# Mean nearest-neighbour distance and surface energy for a set of films with (111) faces that contain nickel

The table below lists mean nearest-neighbour distance and surface energy for 13 films with (111) faces that contain nickel, all calculated at the MEAM level with LAMMPS.

```
crystal     crystal structure    film  mean nearest-neighbour distance (Å)  surface energy (J/m²)
NiPt3(111)         Cu3Au type   6.7 Å                               2.6720                   1.68
Ni3Pd(111)         Cu3Au type   8.4 Å                               2.5292                   1.50
Ni3Pt(111)         Cu3Au type   8.3 Å                               2.5277                   1.61
TiNi3(111)         Cu3Au type   4.1 Å                               2.5118                   2.11
Fe3Ni(111)         Cu3Au type   6.2 Å                               2.5039                   2.01
Ni3Cu(111)         Cu3Au type  10.1 Å                               2.4799                   1.45
Ni(111)                   fcc  10.2 Å                               2.4709                   1.60
MnNi3(111)         Cu3Au type   4.0 Å                               2.4661                   1.56
AlNi3(111)         Cu3Au type   4.1 Å                               2.4539                   1.65
FeNi3(111)         Cu3Au type   4.0 Å                               2.4519                   1.92
NiCu3(111)         Cu3Au type   4.1 Å                               2.4508                   1.23
Ti2Ni(111)       antifluorite  16.9 Å                               2.4309                   2.43
NiCu2(111)           fluorite   9.3 Å                               2.3311                   0.94
```

- The highest surface energy in the table belongs to Ti2Ni(111), at 2.43 J/m², and the lowest to NiCu2(111), at 0.94 J/m².
- As far as this table goes, knowing the surface energy says little about the mean nearest-neighbour distance.
- On average, the surface energy comes to 1.21 J/m² for the 3 crystals that contain copper, against 1.81 J/m² for the rest.